**Films with (10-10) faces: surface energy, maximum atomic spin moment and density of states near the Fermi level**

The table below lists the surface energy, maximum atomic spin moment and density of states near the Fermi level of 10 films with (10-10) faces, as calculated with PBEsol in GPAW 26.7.0.

| crystal | crystal structure | film | surface energy (J/m²) | max. spin moment of an atom (μB) | DOS within 0.2 eV of the Fermi level (states/eV per atom) |
|---|---|---|---|---|---|
| MnFe2(10-10) | P-3m1 | 10.2 Å | 3.162 | 3.041 | 1.2 |
| FeNi(10-10) | R-3m | 5.7 Å | 2.674 | 2.796 | 1.1 |
| CrPtTe4(10-10) | P-3m1 | 6.9 Å | 0.667 | 2.689 | 0.5 |
| Mn2P(10-10) | P-62m | 10.4 Å | 2.357 | 2.563 | 0.9 |
| FeGe(10-10) | P6/mmm | 14.1 Å | 1.800 | 2.008 | 0.7 |
| CoPd(10-10) | NiAs type | 9.2 Å | 1.833 | 1.959 | 1.2 |
| CoRh(10-10) | R-3m | 6.0 Å | 2.628 | 1.906 | 1.7 |
| TaCrC2(10-10) | R-3m | 4.4 Å | 3.214 | 1.482 | 0.5 |
| NiPd(10-10) | R-3m | 4.6 Å | 2.031 | 0.925 | 1.7 |
| VPtSi(10-10) | P6_3/mmc | 14.6 Å | 1.878 | 0.000 | 0.9 |

The density of states near the Fermi level does not appear to follow the surface energy in any systematic way for the crystals listed here. A similar surface energy does not imply a similar density of states near the Fermi level: FeNi(10-10) and CoRh(10-10), at 2.674 J/m² and 2.628 J/m², have density of states near the Fermi level values of 1.1 states/eV per atom and 1.7 states/eV per atom.